### Calculated density, band gap and volume per atom for crystals that contain iodine

Calculations with vdW-DF in SIESTA gave the density, band gap and volume per atom of the 6 crystals that contain iodine listed here. Unlike the other columns, the mean atomic mass was obtained from the formula alone.

| crystal | density (g/cm³) | mean atomic mass (u) | band gap (eV) | volume per atom (Å³) |
|---|---|---|---|---|
| CsRb3I2Br2 (I4/mmm) | 3.42 | 100.4 | 3.888 | 48.73 |
| CsRb2KI2Br2 (I-4m2) | 3.29 | 94.6 | 3.879 | 47.77 |
| CsRbK2I2Br2 (I-4m2) | 3.17 | 88.8 | 3.920 | 46.54 |
| CsK3I2Br2 (I4/mmm) | 3.03 | 83.0 | 3.903 | 45.54 |
| NaI3O8 (P-4) | 4.33 | 44.3 | 2.369 | 17.00 |
| NaLiI6O16 (P-4) | 4.39 | 43.6 | 2.313 | 16.51 |

CsRb3I2Br2 had the largest volume per atom in the table (48.73 Å³), and NaLiI6O16 had the smallest volume per atom (16.51 Å³). Without exception, the crystals stood in the same order by volume per atom as by mean atomic mass. Averaged over the 3 crystals that contain rubidium, the volume per atom was 47.68 Å³. For the remaining crystals the mean was 26.35 Å³.